Calculated volume per atom and formation energy of crystals of space group R-3m

Using VASP at the r2SCAN level, we obtain the volume per atom and formation energy for 15 crystals of space group R-3m. The table below summarizes them. The calculations do not produce the mean atomic mass. We obtain it from the formula.

```
crystal    mean atomic mass (u)  volume per atom (Å³)  formation energy (eV/atom)
ScAuO2                     68.5                13.902                     -2.4604
CsLaSe2                   107.4                36.478                     -2.1005
CaZn3O4                    37.5                10.685                     -1.9294
ScInGeO                    62.1                18.689                     -1.2036
Hf2Nb3C5                   69.6                11.681                     -0.9153
ZrSiS4                     41.3                17.771                     -0.5976
InAgSe2                    95.2                22.555                     -0.4653
HgPbSe2                   141.4                26.457                     -0.3700
Al2FeCo4W                  66.2                12.032                     -0.3260
V3Sb2                      79.3                17.801                     -0.2064
TiCo4W                     77.9                12.371                     -0.0657
B6Bi                       39.1                10.772                      0.1647
RuMoN2                     56.3                 9.884                      0.2316
TiW                       115.9                16.504                      0.2850
GeB4                       23.2                 9.699                      0.3343
```

Among these crystals, CsLaSe2 has the largest volume per atom, 36.478 Å³, and GeB4 the smallest, 9.699 Å³. On the whole, the mean atomic mass grows with the volume per atom, although the trend admits exceptions. Compare ZrSiS4 with Hf2Nb3C5. The volume per atom of ZrSiS4 is larger (17.771 Å³ against 11.681 Å³), while its mean atomic mass is lower (41.3 u against 69.6 u). Averaged over the 3 crystals that contain selenium, the volume per atom is 28.497 Å³. For the rest of the table it is 13.483 Å³.